# The density of states near the Fermi level, density and mean nearest-neighbour distance of crystals of space group Cmmm

This step of the workflow collects the density of states near the Fermi level, density and mean nearest-neighbour distance of 12 crystals of space group Cmmm, each calculated with PBE using GPAW 26.7.0.

```
crystal,DOS within 0.2 eV of the Fermi level (states/eV per atom),density (g/cm³),mean nearest-neighbour distance (Å)
WSiGe,0.2,10.82,2.65
AlCu2Pt,0.4,10.58,2.59
TaGa,0.4,12.37,2.78
HfNbCo4Si4,0.5,7.81,2.36
TaRe,0.5,18.61,2.74
NbVS4,0.7,3.92,2.38
Al2Mo,0.7,5.42,2.63
HfWO4,0.8,9.64,2.04
GePbSe4,0.8,5.83,2.61
TiRe,1.0,12.74,2.66
Ta3Nb,1.4,14.46,2.87
TiTa,1.8,10.74,2.84
```

In this table, a larger mean nearest-neighbour distance mostly goes along with a higher density. One exception is Al2Mo compared with HfWO4: its mean nearest-neighbour distance is larger, 2.63 Å against 2.04 Å, but its density of 5.42 g/cm³ is lower than the 9.64 g/cm³ of HfWO4. The two ends of the mean nearest-neighbour distance column are Ta3Nb, whose value of 2.87 Å is the largest, and HfWO4, whose value of 2.04 Å is the smallest.

With PBE, the calculated volumes are usually a little larger than the measured values, so the densities come out slightly low.